# Calculated density and mean nearest-neighbour distance for crystals that contain titanium

We calculated density and mean nearest-neighbour distance for 9 crystals that contain titanium. The runs used LDA in SIESTA. Results are in the table. The mean atomic mass is not a calculated result. It follows from the formula.

| crystal | structure | density (g/cm³) | mean atomic mass (u) | mean nearest-neighbour distance (Å) |
|---|---|---|---|---|
| TiPtSe4 | P2/m | 7.56 | 93 | 2.5362 |
| TiPtSe4 | C2/m | 7.66 | 93 | 2.5318 |
| HfTiCuP3 | Pmm2 | 7.22 | 64 | 2.4921 |
| TiS2 | CdI2 type | 3.60 | 37 | 2.3905 |
| Ti3TaNb2C6 | P-6m2 | 7.17 | 49 | 2.1745 |
| TiAl2Bi3O9 | P4/mmm | 8.83 | 58 | 2.0290 |
| HfTi3O8 | C222 | 5.33 | 38 | 1.9232 |
| TiRuO4 | P-42_1m | 5.82 | 35 | 1.9199 |
| TiSiO4 | Cmmm | 4.35 | 23 | 1.8124 |

The density ranges from 3.60 g/cm³ for TiS2 to 8.83 g/cm³ for TiAl2Bi3O9. Crystals with a higher mean atomic mass mostly have a higher density as well.

Compare TiPtSe4 (P2/m) and TiAl2Bi3O9. Mean atomic mass: 93 u and 58 u. Density: 7.56 g/cm³ and 8.83 g/cm³. So TiPtSe4 (P2/m) has the higher mean atomic mass but the lower density. TiPtSe4 (P2/m) has the heavier atoms but is still the less dense of the two. Its atoms take up more room: 20.47 Å³ per atom against 10.95 Å³ for TiAl2Bi3O9. Density is mean atomic mass over volume per atom, so this accounts for the difference.